## Substitution energy, distance to the site's neighbours and change in volume per atom of carbon-doped crystals

For 11 carbon-doped crystals, the table gives the substitution energy, distance to the site's neighbours and change in volume per atom as calculated in MACE at the MACE-MPA-0+D3(BJ) level.

| crystal | crystal structure | defect | substitution energy (eV) | mean distance to neighbours (Å) | change in volume (%) |
|---|---|---|---|---|---|
| Al3B2P5 | Imm2 | C-doped, cell of 30 atoms | 1.83 | 1.7562 | -3.63 |
| AlN | wurtzite | C-doped, cell of 48 atoms | 3.74 | 1.9012 | 0.43 |
| Sc3AlN4 | I4/mmm | C-doped, cell of 32 atoms | 3.64 | 2.2140 | 0.88 |
| Sc4InN5 | C2/m | C-doped, cell of 30 atoms | 3.38 | 2.2713 | 1.01 |
| ScAlInN3 | P-3m1 | C-doped, cell of 48 atoms | 2.56 | 2.2692 | 0.31 |
| GaN | zinc blende | C-doped, cell of 32 atoms | 2.78 | 1.9435 | 0.57 |
| Hf3Si3N8 | R3 | C-doped, cell of 28 atoms | 2.60 | 1.8374 | -0.72 |
| GaIn3N4 | P3m1 | C-doped, cell of 32 atoms | 2.03 | 2.1399 | 0.33 |
| ZrCdN2 | R-3m | C-doped, cell of 28 atoms | 2.43 | 2.3319 | 0.25 |
| Ge3N4 | Fd-3m | C-doped, cell of 28 atoms | 2.48 | 1.9462 | 0.82 |
| B12AsP | R3m | C-doped, cell of 56 atoms | 1.63 | 1.7744 | -0.37 |

Compared pair by pair, the crystal whose substitution energy is higher usually has the larger change in volume per atom too. C-doped Hf3Si3N8 and C-doped GaIn3N4 go against this tendency. C-doped Hf3Si3N8 has the higher substitution energy (2.60 eV against 2.03 eV), yet its change in volume per atom is smaller: -0.72 % against 0.33 %. The change in volume per atom ranges from -3.63 % for C-doped Al3B2P5 to 1.01 % for C-doped Sc4InN5.